Results for films that contain gallium: electron affinity, minimum direct gap and ionisation energy

For 9 films that contain gallium we calculated electron affinity, minimum direct gap and ionisation energy with r2SCAN, using VASP 6.6.1, and collected the results in the table. The crystal structures had been relaxed with PBE before these calculations.

| crystal | crystal structure | film | electron affinity (eV) | minimum direct gap (eV) | ionisation energy (eV) |
|---|---|---|---|---|---|
| GaAlN2(010) | Cm | 7.9 Å | 3.41 | 2.5 | 5.951 |
| Al4GaP5(100) | I-4m2 | 5.8 Å | 5.10 | 0.8 | 5.784 |
| GaAlSb2(11-20) | P3m1 | 4.4 Å | 3.78 | 1.7 | 5.440 |
| Al2Ga2InAs5(11-20) | R3m | 6.2 Å | 4.75 | 0.8 | 5.380 |
| AlGa2As3(11-20) | P3m1 | 8.1 Å | 3.98 | 1.7 | 5.372 |
| GaInAs2(11-20) | P3m1 | 8.4 Å | 3.94 | 1.4 | 5.361 |
| GaInSbP(11-20) | P3m1 | 6.4 Å | 4.59 | 0.9 | 5.104 |
| Al2Ga2InSb5(11-20) | R3m | 6.7 Å | 4.62 | 0.6 | 4.939 |
| GaIn3Sb4(010) | Cm | 9.3 Å | 3.90 | 1.0 | 4.794 |

In most pairs, the crystal with the larger electron affinity has the smaller minimum direct gap. An exception appears with AlGa2As3(11-20) (electron affinity 3.98 eV, minimum direct gap 1.7 eV) and GaIn3Sb4(010) (electron affinity 3.90 eV, minimum direct gap 1.0 eV): the crystal with the larger electron affinity, AlGa2As3(11-20), has the larger minimum direct gap.

For the 5 crystals that contain indium, the mean minimum direct gap is 0.9 eV. For all other crystals it is 1.7 eV. For the minimum direct gap, the two ends of the table are Al2Ga2InSb5(11-20) at 0.6 eV and GaAlN2(010) at 2.5 eV.